Each row of the table belongs to one of 6 crystals of space group P312 and shows its formation energy, elastic constant C13, elastic constant C11 and elastic constant C33, as SevenNet 0.13.0 calculates them with SevenNet-l3i5.

| crystal | formation energy (eV/atom) | C13 (GPa) | C11 (GPa) | C33 (GPa) |
|---|---|---|---|---|
| MnZnTe2 | -0.1179 | 32.93 | 63.86 | 60 |
| Mn3ZnCd2Te6 | -0.1478 | 33.53 | 60.59 | 61 |
| NbAl10W | -0.2060 | 86.63 | 164.30 | 178 |
| CrAl10W | -0.1694 | 87.96 | 163.45 | 182 |
| TaAl10W | -0.1890 | 93.35 | 172.97 | 190 |
| Al10WMo | -0.2316 | 101.25 | 169.67 | 195 |

The lowest formation energy belongs to Al10WMo (-0.2316 eV/atom), the highest formation energy to MnZnTe2 (-0.1179 eV/atom). As a rule, the elastic constant C13 is lower where the formation energy is higher. Compare CrAl10W with NbAl10W: the formation energy is -0.1694 eV/atom for CrAl10W and -0.2060 eV/atom for NbAl10W, while the elastic constant C13 is 87.96 GPa and 86.63 GPa. So the crystal with the higher formation energy here has the higher elastic constant C13.